# Sheets that contain tellurium compared by work function and layer spacing

I calculated the work function and layer spacing for 7 sheets that contain tellurium with PBE+D3(BJ), using VASP, and put the results in the table below.

```
crystal       form  work function (eV)  layer spacing (Å)
Sc2Te2Se  3 layers                 5.1               9.72
LaTe3     2 layers                 5.0              13.02
HfTe3     2 layers                 4.6               9.83
GaTlTeS   4 layers                 4.6               8.21
NiTe      2 layers                 4.5               6.49
WMoTe4    2 layers                 4.4               6.82
FeTe      4 layers                 4.3               6.33
```

- The largest work function here belongs to Sc2Te2Se, at 5.1 eV. The smallest work function belongs to FeTe, at 4.3 eV.
- There is a general tendency for the layer spacing to be larger where the work function is larger, with some exceptions.
- One exception is Sc2Te2Se compared with LaTe3: the work function of Sc2Te2Se is larger (5.1 eV against 5.0 eV), but its layer spacing is smaller, at 9.72 Å against 13.02 Å.